For each of 8 films with (100) faces, the file records the density of states near the Fermi level and work function as calculated with r2SCAN using the unnamed code.

| crystal | crystal structure | film | DOS within 0.2 eV of the Fermi level (states/eV per atom) | work function (eV) |
|---|---|---|---|---|
| RuB2(100) | Pmmn | 10.0 Å | 0.267 | 5.002 |
| Al4CoNiRu2(100) | I4/mmm | 10.4 Å | 0.581 | 4.838 |
| Ca2CuCl2O2(100) | I4/mmm | 5.7 Å | 0.318 | 4.776 |
| ThAu2Si2(100) | I4/mmm | 6.5 Å | 0.499 | 4.408 |
| YPd2Ge2(100) | I4/mmm | 8.4 Å | 0.550 | 4.327 |
| ThOsSi3(100) | I4mm | 6.3 Å | 0.333 | 4.138 |
| Ta6Nb(100) | C2/m | 5.1 Å | 1.109 | 4.109 |
| LaYMg4Zn4(100) | – | 9 Å, Y at the surface | 0.673 | 3.554 |

The highest density of states near the Fermi level in the table belongs to Ta6Nb(100) (1.109 states/eV per atom), and the lowest to RuB2(100) (0.267 states/eV per atom). There is a broad tendency for a higher density of states near the Fermi level to go with a smaller work function. The trend does not hold for Al4CoNiRu2(100) and ThOsSi3(100). Although Al4CoNiRu2(100) has the higher density of states near the Fermi level of the two (0.581 states/eV per atom versus 0.333 states/eV per atom), its work function of 4.838 eV is larger than that of ThOsSi3(100) (4.138 eV).